The table lists the minimum direct gap and effective electron mass of 6 crystals that contain potassium, calculated with optB86b-vdW in VASP 6.6.1. Before the calculations, the structures were relaxed using PBEsol. The mean atomic mass depends only on the formula and is therefore not a calculated result.

| crystal | minimum direct gap (eV) | mean atomic mass (u) | electron mass (mₑ) |
|---|---|---|---|
| K4PCl (P-6m2) | 0.54 | 37 | 0.185 |
| KLuZnH6 (P3m1) | 1.58 | 32 | 0.399 |
| K3NaTe2O6 (P-3) | 3.87 | 41 | 1.194 |
| KLuCdH6 (P3m1) | 1.49 | 37 | 0.395 |
| KLaSn2O6 (P4/mmm) | 2.20 | 51 | 0.222 |
| KLuMgH6 (P3m1) | 2.40 | 27 | 0.480 |

Of all crystals in the table, K3NaTe2O6 has the largest effective electron mass, at 1.194 mₑ. K4PCl has the smallest, at 0.185 mₑ. Crystals with a larger effective electron mass mostly also have a larger minimum direct gap. This does not hold for KLuZnH6 and KLaSn2O6: KLuZnH6 has the larger effective electron mass of the two, 0.399 mₑ compared with 0.222 mₑ, while its minimum direct gap of 1.58 eV is smaller than the 2.20 eV of KLaSn2O6.